For 13 single layers, the table gives the electron affinity, band gap and ionisation energy as HSE03 calculations in VASP 6.6.1 yield them. All calculations start from structures that PBE had already relaxed.

```json
[
  {"crystal": "ZnCdCl4", "electron affinity (eV)": 3.496, "band gap (eV)": 5.21, "ionisation energy (eV)": 8.7},
  {"crystal": "Zn2CdHgCl8", "electron affinity (eV)": 4.587, "band gap (eV)": 3.75, "ionisation energy (eV)": 8.3},
  {"crystal": "ZrSn2S6", "electron affinity (eV)": 5.588, "band gap (eV)": 1.58, "ionisation energy (eV)": 7.2},
  {"crystal": "HfSn2S6", "electron affinity (eV)": 5.533, "band gap (eV)": 1.64, "ionisation energy (eV)": 7.2},
  {"crystal": "TiSn2S6", "electron affinity (eV)": 5.707, "band gap (eV)": 1.21, "ionisation energy (eV)": 6.9},
  {"crystal": "TiSnS4", "electron affinity (eV)": 6.287, "band gap (eV)": 0.58, "ionisation energy (eV)": 6.9},
  {"crystal": "GaS", "electron affinity (eV)": 3.623, "band gap (eV)": 3.05, "ionisation energy (eV)": 6.7},
  {"crystal": "Ga2SeS", "electron affinity (eV)": 3.703, "band gap (eV)": 2.69, "ionisation energy (eV)": 6.4},
  {"crystal": "TlF", "electron affinity (eV)": 1.876, "band gap (eV)": 4.42, "ionisation energy (eV)": 6.3},
  {"crystal": "Sb2S3", "electron affinity (eV)": 4.185, "band gap (eV)": 1.65, "ionisation energy (eV)": 5.8},
  {"crystal": "InSe", "electron affinity (eV)": 3.609, "band gap (eV)": 2.20, "ionisation energy (eV)": 5.8},
  {"crystal": "PbO", "electron affinity (eV)": 1.867, "band gap (eV)": 3.16, "ionisation energy (eV)": 5.0},
  {"crystal": "GeSe", "electron affinity (eV)": 3.300, "band gap (eV)": 1.45, "ionisation energy (eV)": 4.7}
]
```

Crystals with a larger band gap tend to have a smaller electron affinity. Compare Zn2CdHgCl8 with GeSe: the band gap of Zn2CdHgCl8, 3.75 eV, exceeds that of GeSe, 1.45 eV, yet the electron affinity of Zn2CdHgCl8, 4.587 eV, is larger than the 3.300 eV of GeSe. At the top of the range in electron affinity stands TiSnS4 with 6.287 eV. At the bottom stands PbO with 1.867 eV. The 4 crystals that contain tin have a mean electron affinity of 5.779 eV, the others one of 3.361 eV.